Band gaps of crystals of three elements

For 11 crystals of three elements, the following table gives the band gaps as calculated with HSE03 in VASP 6.6.1. For the geometry, we relied on structures that had already been relaxed with PBE. We did not calculate the mean atomic mass. It is simply worked out from the chemical formula.

```
crystal   structure  band gap (eV)  mean atomic mass (u)
In2SbP         P3m1           0.00                 95.59
InAuSb2        P3m1           0.00                138.83
Ga3InAs4      P-43m           0.47                 77.96
In3AsP2        P3m1           0.58                 80.22
AlIn2As3      I-4m2           0.71                 80.23
Cd4Te3Se     P6_3mc           1.17                113.93
B4Sb3As       P-43m           1.23                 60.43
Ga3AsP2        P3m1           1.69                 57.67
Al2Ga3P5        R3m           2.15                 41.80
GeSnO4           P2           3.63                 42.56
ZrHfO4         Pmmn           5.58                 55.62
```

A higher mean atomic mass mostly goes with a smaller band gap in this table, although the trend is not strict. Cd4Te3Se goes against this: its mean atomic mass is higher than that of Ga3InAs4 (113.93 u against 77.96 u), yet its band gap is larger (1.17 eV against 0.47 eV). Taking the 5 crystals that contain indium on their own, their band gap averages 0.35 eV. For the remaining crystals the mean is 2.58 eV.